The table lists the band gap and electron affinity of 10 films that contain aluminium, which we calculate with HSE03 in VASP. All structures have already been relaxed with PBE, and we use them as they are.

| crystal | crystal structure | film | band gap (eV) | electron affinity (eV) |
|---|---|---|---|---|
| AlInSbAs(11-20) | R3m | 6.6 Å | 0.723 | 4.5 |
| Al5As4P(11-20) | R3m | 6.0 Å | 0.774 | 5.0 |
| Al2In3As4P(010) | Cm | 6.3 Å | 0.987 | 4.5 |
| Al5As2P3(11-20) | R3m | 7.9 Å | 1.788 | 4.1 |
| AlInP2(11-20) | – | 8 Å, P at the surface | 1.995 | 3.9 |
| AlAs(10-10) | wurtzite | 14.0 Å | 2.005 | 3.7 |
| AlGa2SbP2(11-20) | P3m1 | 4.1 Å | 2.268 | 3.5 |
| Al2AsP(11-20) | R3m | 4.0 Å | 2.639 | 3.6 |
| AlBN2(11-20) | R3m | 7.2 Å | 2.764 | 2.7 |
| AlN(11-20) | wurtzite | 9.4 Å | 3.948 | 2.6 |

As a tendency, the table pairs a larger band gap with a smaller electron affinity. Al5As4P(11-20) and AlInSbAs(11-20) go against this tendency: Al5As4P(11-20) has the larger band gap (0.774 eV against 0.723 eV), yet its electron affinity is larger, 5.0 eV against 4.5 eV.

For the remaining crystals the mean band gap is 2.744 eV, while for the 6 that contain arsenic it is 1.486 eV. The band gap ranges from 0.723 eV for AlInSbAs(11-20) to 3.948 eV for AlN(11-20).